## Crystals of space group Imm2: volume per atom and band gap

For 10 crystals of space group Imm2 I calculated the volume per atom and band gap with r2SCAN, using VASP, and collected the results below.

\begin{tabular}{lrr}
\hline
crystal & volume per atom (Å³) & band gap (eV) \\
\hline
InAu2Sb3 & 28.0 & 0.00 \\
Ge9Sn & 24.0 & 0.00 \\
Ga2InP3 & 21.9 & 1.70 \\
Ge2Sn5C3 & 20.4 & 0.00 \\
KRu2BiO6 & 12.1 & 0.00 \\
LuScAlN3 & 11.2 & 0.82 \\
Hf2Ti2NbC3N2 & 11.0 & 0.00 \\
TaNb5N6 & 10.9 & 0.00 \\
B3As2N & 10.8 & 0.36 \\
TiV2W3N6 & 9.6 & 0.00 \\
\hline
\end{tabular}

Of all the crystals here, TiV2W3N6 has the smallest volume per atom, 9.6 Å³, and InAu2Sb3 the largest, 28.0 Å³. Volume per atom and band gap show no clear connection in this set of crystals.